Calculated Debye temperature and elastic constant C13 of crystals that contain indium

For 7 crystals that contain indium I computed the Debye temperature and elastic constant C13 with PBE in the unnamed plane-wave code. The table gives the results.

```
crystal     structure  elastic Debye temperature (K)  C13 (GPa)
Al3In2N5         R-3m                            706         78
Ga3In2N5         R-3m                            524         80
InCuO2       P6_3/mmc                            336         93
GaInS3            R-3                            287         45
GaIn2Sb2As       P3m1                            217         22
In2Pt          I4/mcm                            207         57
GaInHgTe4         I-4                            148         19
```

Crystals with a higher Debye temperature mostly have a higher elastic constant C13 as well. This does not hold for Al3In2N5 and InCuO2. With 706 K against 336 K, Al3In2N5 has the higher Debye temperature, yet its elastic constant C13 is lower: 78 GPa against 93 GPa. The Debye temperature ranges from 148 K for GaInHgTe4 to 706 K for Al3In2N5.